Using Quantum ESPRESSO 7.5 with PBEsol, the band gap and formation energy were calculated for 13 crystals of 5 elements. The table below shows what came out. We should keep in mind that the mean atomic mass is not a calculated result. It is simply read off from the formula. It is good to know that PBEsol tends to give band gaps smaller than those found by measurement. One point to remember is that some of these crystals exist only on paper. Calculations of this kind do not show whether they can all be made.

| crystal | structure | mean atomic mass (u) | band gap (eV) | formation energy (eV/atom) |
|---|---|---|---|---|
| Al2Ga2CdHgTe8 | C2 | 109.1 | 1.15 | −0.322 |
| Ga6Cu2AsP3Te4 | Fmm2 | 76.5 | 0.22 | −0.268 |
| Al2GaSb3As4P2 | Cm | 70.9 | 0.00 | −0.101 |
| Al7InSb2As2P4 | Cm | 51.3 | 0.61 | −0.339 |
| Al3Ga6In2SbP12 | C2 | 50.9 | 0.00 | −0.289 |
| SrLi2TaNbS7 | Cmmm | 50.0 | 0.00 | −1.155 |
| AlGaInBP4 | Cm | 43.3 | 0.46 | −0.211 |
| SrLi2TaNbO7 | Cmcm | 40.6 | 1.84 | −2.823 |
| ScAlGa3InN6 | R3 | 40.0 | 1.81 | −0.810 |
| ZrSiGeSnO8 | Imm2 | 36.6 | 1.99 | −2.326 |
| Na2SnSbCO7 | P2_1/m | 34.2 | 0.00 | −1.527 |
| Na2Li2VInO6 | Cm | 26.8 | 2.57 | −1.944 |
| NaLi3ScNbN4 | Pm | 23.8 | 0.72 | −0.952 |

- There is a tendency in the table: where the formation energy is higher, the mean atomic mass is usually higher as well. It is a tendency, not a strict law, so some crystals may not follow it.
- We can see an exception when we compare NaLi3ScNbN4 with SrLi2TaNbO7. NaLi3ScNbN4 has the higher formation energy (−0.952 eV/atom against −2.823 eV/atom), and yet its mean atomic mass of 23.8 u is lower than the 40.6 u of SrLi2TaNbO7.
- On average, the formation energy is −2.155 eV/atom for the 4 crystals that contain oxygen and −0.494 eV/atom for all the others.
- The crystal with the highest formation energy is Al2GaSb3As4P2 (−0.101 eV/atom), and the one with the lowest formation energy is SrLi2TaNbO7 (−2.823 eV/atom).